We calculated the longitudinal speed of sound, density and transverse speed of sound of 8 crystals that contain gallium with PET-OMAD-S, using UPET 0.3.1, and collected the results in this table. The mean atomic mass column comes straight from the chemical formula, not from the calculations.

```
crystal              longitudinal speed of sound (km/s)  density (g/cm³)  transverse speed of sound (km/s)  mean atomic mass (u)
Y2GaN3 (P3m1)                                       5.7            5.096                              2.48                  48.3
GaP (R-3m)                                          5.6            4.157                              3.20                  50.3
Al4GaIn3As2P6 (Cm)                                  5.5            3.910                              2.96                  53.6
V2GaBiO8 (P-1)                                      4.8            6.173                              2.59                  42.4
GaPd (CsCl type)                                    4.3           10.186                              1.77                  88.1
AlGaCu2Te4 (I-4)                                    3.8            5.652                              1.97                  91.8
Al2GaIn3Sb6 (C2)                                    3.8            5.240                              2.12                  99.9
GaIn3Sb2As2 (P-4m2)                                 3.8            5.614                              2.03                 100.9
```

GaP comes out on top for transverse speed of sound with 3.20 km/s, while GaPd sits at the bottom with 1.77 km/s. The density and the transverse speed of sound mostly move in opposite directions, so a higher density usually means a lower transverse speed of sound. V2GaBiO8 doesn't follow this tendency: its density is higher than that of Al2GaIn3Sb6 (6.173 g/cm³ against 5.240 g/cm³), yet its transverse speed of sound is higher (2.59 km/s against 2.12 km/s).